Crystals with the fcc structure: Fermi velocity, density of states near the Fermi level and lattice parameter a

The following table gives the calculated Fermi velocity, density of states near the Fermi level and lattice parameter a for each of 8 crystals with the fcc structure. All values were obtained with AM05 in VASP.

| crystal | mean Fermi velocity (×10⁵ m/s) | DOS within 0.2 eV of the Fermi level (states/eV per atom) | a (Å) |
|---|---|---|---|
| Ru | 6.963 | 1.0 | 3.7605 |
| Ir | 7.910 | 0.9 | 3.8242 |
| Mo | 5.636 | 1.2 | 3.9573 |
| Ti | 3.534 | 1.7 | 4.0574 |
| Ga | 16.262 | 0.4 | 4.1258 |
| Nb | 4.923 | 1.5 | 4.1825 |
| Sn | 15.303 | 0.5 | 4.7241 |
| Ca | 3.635 | 1.3 | 5.4883 |

In this table, the Fermi velocity and the lattice parameter a show no clear relation to each other. Of the crystals in the table, Ca has the largest lattice parameter a, at 5.4883 Å, and Ru the smallest, at 3.7605 Å.